The values of densities of states near the Fermi level shown here for 10 crystals of three elements come from r2SCAN-L calculations carried out in VASP 6.6.1. The geometries used here come from an earlier relaxation with r2SCAN. Unlike the other columns, the mean atomic mass comes straight from the formula rather than from the calculations.

```
crystal           mean atomic mass (u)  DOS within 0.2 eV of the Fermi level (states/eV per atom)
SrRuO3 (I4/mcm)                  47.34                                                       0.29
CoPdO2 (R-3m)                    49.34                                                       0.15
Sc5As4Se (I4/m)                  60.34                                                       0.23
CaZn3Ga (I4mm)                   61.19                                                       0.39
Li3SbTe4 (Cmmm)                  81.62                                                       0.22
Hf3C2N (P-3m1)                   95.58                                                       0.16
TiTaGe (I4/mmm)                 100.48                                                       0.55
Zr2PdSb3 (P-4m2)                109.02                                                       0.49
Hf4CN (Cmmm)                    123.33                                                       0.43
BaIrGe (P4/nmm)                 134.06                                                       0.65
```

On the whole, crystals with a higher density of states near the Fermi level also have a higher mean atomic mass, though the trend is not strict. Comparing SrRuO3 and Hf3C2N shows an exception. The density of states near the Fermi level is higher for SrRuO3 (0.29 states/eV per atom) than for Hf3C2N (0.16 states/eV per atom). The mean atomic mass, however, is lower for SrRuO3 (47.34 u) than for Hf3C2N (95.58 u). In this set, CoPdO2 has the lowest density of states near the Fermi level, at 0.15 states/eV per atom, and BaIrGe the highest density of states near the Fermi level, at 0.65 states/eV per atom.